**Summary of electron affinity and minimum direct gap across films that contain sulfur**

The table lists electron affinity and minimum direct gap for 12 films that contain sulfur, calculated with LDA in SIESTA.

| crystal | crystal structure | film | electron affinity (eV) | minimum direct gap (eV) |
|---|---|---|---|---|
| CaSO4(001) | Cmcm | 10.5 Å | 1.385 | 6.5 |
| Li2S(11-20) | P6_3/mmc | 9.7 Å | 2.030 | 3.0 |
| Zn2SeS(11-20) | P3m1 | 5.8 Å | 3.559 | 2.8 |
| Mg4Se3S(11-20) | R3m | 6.2 Å | 3.318 | 2.7 |
| MgZnSeS(11-20) | P3m1 | 12.1 Å | 3.580 | 2.5 |
| CaMgS2(10-10) | R-3m | 4.5 Å | 2.731 | 2.3 |
| NaAlSeS(11-20) | R3m | 16.2 Å | 3.086 | 1.9 |
| CdS(110) | zinc blende | 6.2 Å | 4.018 | 1.9 |
| PbS(001) | rock salt | 11.8 Å | 3.418 | 1.1 |
| ZnCd2Te2S(010) | Imm2 | 8.6 Å | 4.186 | 1.1 |
| SrCu2S2(101) | I4/mmm | 10.7 Å | 3.837 | 0.7 |
| Bi3SbTe4S2(010) | Cm | 6.3 Å | 4.436 | 0.6 |

Of all entries, CaSO4(001) has the largest minimum direct gap at 6.5 eV, while Bi3SbTe4S2(010) has the smallest at 0.6 eV. Crystals with a larger minimum direct gap mostly have a smaller electron affinity. Zn2SeS(11-20) and CaMgS2(10-10) run against this: Zn2SeS(11-20) has the larger minimum direct gap (2.8 eV against 2.3 eV), yet its electron affinity is larger, 3.559 eV against 2.731 eV.